This table covers 7 point defects in crystals that contain tungsten. It shows maximum atomic spin moment and change in volume per atom. These were computed with PBE+D3(BJ), using VASP.

| crystal | crystal structure | defect | max. spin moment of an atom (μB) | change in volume (%) |
|---|---|---|---|---|
| WMoS4 | P-3m1 | Bi-doped, cell of 48 atoms | 0.19 | 2.32 |
| VWS4 | P-6m2 | 6.25% Br | 0.00 | 1.53 |
| VW2MoS8 | Pmm2 | Nb-doped, cell of 24 atoms | 0.03 | 0.91 |
| VWSe2S2 | P-6m2 | Br-doped, cell of 24 atoms | 0.71 | 0.17 |
| TiWTe2S2 | P-6m2 | 12.5% Cl | 0.19 | −0.35 |
| V2W2TeS7 | P3m1 | 4.76% P | 0.75 | −0.46 |
| ZrWS4 | P-6m2 | V-doped, cell of 24 atoms | 0.83 | −3.16 |

As a rule, a larger change in volume per atom comes with a smaller maximum atomic spin moment. The rule is not strict. Compare Bi-doped WMoS4 with Nb-doped VW2MoS8. Bi-doped WMoS4 has the larger change in volume per atom: 2.32 % against 0.91 %. Its maximum atomic spin moment is larger, though: 0.19 μB against 0.03 μB. The largest change in volume per atom in the table belongs to Bi-doped WMoS4. The smallest belongs to V-doped ZrWS4.